## Fermi velocity and net spin moment per atom of crystals that contain iron

For 16 crystals that contain iron, the Fermi velocity and net spin moment per atom were calculated at the WC level using GPAW 26.7.0. The results are collected in the following table. The crystal structures were relaxed beforehand with PBEsol.

| crystal | mean Fermi velocity (×10⁵ m/s) | net moment per atom (μB) |
|---|---|---|
| FeCo2Pt (P4/mmm) | 3.188 | 1.571 |
| Fe2CoNi (P4/mmm) | 2.393 | 1.926 |
| HfFeCoNi (Pmm2) | 2.264 | 0.901 |
| Fe2NiPt (Pmm2) | 2.928 | 1.545 |
| AlFeNiIr (Pmmm) | 2.824 | 0.870 |
| Fe2CoPd (Pmmm) | 2.776 | 1.832 |
| GaFe3 (Fm-3m) | 2.541 | 1.450 |
| AlFe3 (Fm-3m) | 2.347 | 1.405 |
| FeCo2Pd (P4/mmm) | 3.448 | 1.601 |
| Fe2CoNi (I4/mmm) | 2.504 | 1.690 |
| FeCoPt2 (Pmmm) | 3.082 | 1.366 |
| MnFeNiPt (Pmmm) | 2.955 | 1.339 |
| FeOs2Sn (Heusler) | 2.954 | 0.948 |
| FeCo (Cmmm) | 3.592 | 2.128 |
| Fe3Rh (Fm-3m) | 2.707 | 2.220 |
| FeNiB2 (Amm2) | 3.059 | 0.235 |

Knowing the net spin moment per atom of a crystal in this table says little about its Fermi velocity. The Fermi velocity is highest for FeCo and lowest for HfFeCoNi, at 3.592 ×10⁵ m/s and 2.264 ×10⁵ m/s respectively.